### Calculated ionisation energy, band gap and electron affinity of films that contain oxygen

For 18 films that contain oxygen I computed the ionisation energy, band gap and electron affinity with rSCAN. The calculations were carried out in VASP, and the table summarizes the results. For the geometries, I used structures relaxed beforehand with a different method, PBEsol.

| crystal | crystal structure | film | ionisation energy (eV) | band gap (eV) | electron affinity (eV) |
|---|---|---|---|---|---|
| SrCa2O3(001) | – | 14 Å, Sr at the surface | 3.12 | 2.28 | 0.84 |
| CaO(001) | – | 14 Å, Ca at the surface | 4.33 | 3.42 | 0.91 |
| Sc2SnO5(001) | – | 10 Å, O at the surface | 5.71 | 3.89 | 1.83 |
| LiAlO2(11-20) | R-3m | 5.6 Å | 6.29 | 4.10 | 2.19 |
| Ca2MgO3(001) | – | 14 Å, Mg at the surface | 5.83 | 3.48 | 2.35 |
| Bi2O3(010) | P2_1/c | 16.2 Å | 5.28 | 2.44 | 2.84 |
| Sc2O3(0001) | P-3m1 | 22.2 Å | 7.25 | 4.10 | 3.15 |
| Ba3In2O6(101) | I4/mmm | 12.3 Å | 4.66 | 1.39 | 3.26 |
| HfTiO4(100) | C2/m | 15.1 Å | 6.28 | 2.55 | 3.73 |
| Ga2O3(0001) | R-3c | 13.5 Å | 7.32 | 3.46 | 3.86 |
| YNbO4(100) | P2_1 | 5.1 Å | 7.11 | 3.11 | 4.00 |
| HfWO4(100) | P2_1 | 9.8 Å | 4.80 | 0.44 | 4.36 |
| SiO2(0001) | P3_221 | 7.3 Å | 8.90 | 4.18 | 4.73 |
| V2Cd2O7(110) | C2/m | 5.4 Å | 7.68 | 2.95 | 4.73 |
| GeO2(0001) | P3_221 | 9.5 Å | 8.73 | 3.96 | 4.77 |
| TaNO(001) | P2_1/c | 10.2 Å | 7.25 | 2.13 | 5.12 |
| TaVO5(010) | P2_1/m | 9.3 Å | 6.71 | 1.39 | 5.31 |
| SnO2(100) | P4_2/mnm | 11.9 Å | 8.52 | 1.93 | 6.59 |

At 8.90 eV, the ionisation energy of SiO2(0001) is the highest in the table. The lowest ionisation energy, 3.12 eV, belongs to SrCa2O3(001). The electron affinity and the ionisation energy broadly go together in this table. A larger electron affinity usually comes with a higher ionisation energy. An exception is HfWO4(100): its electron affinity of 4.36 eV is larger than that of LiAlO2(11-20) (2.19 eV), but its ionisation energy is lower, 4.80 eV compared with 6.29 eV. The comparison of TaVO5(010) with Ga2O3(0001) runs against the tendency too: the electron affinity is larger for TaVO5(010) (5.31 eV) than for Ga2O3(0001) (3.86 eV), but the ionisation energy of TaVO5(010) (6.71 eV) is lower than the 7.32 eV I calculate for Ga2O3(0001). I find a mean ionisation energy of 4.43 eV for the 3 crystals that contain calcium, and of 6.83 eV for the rest.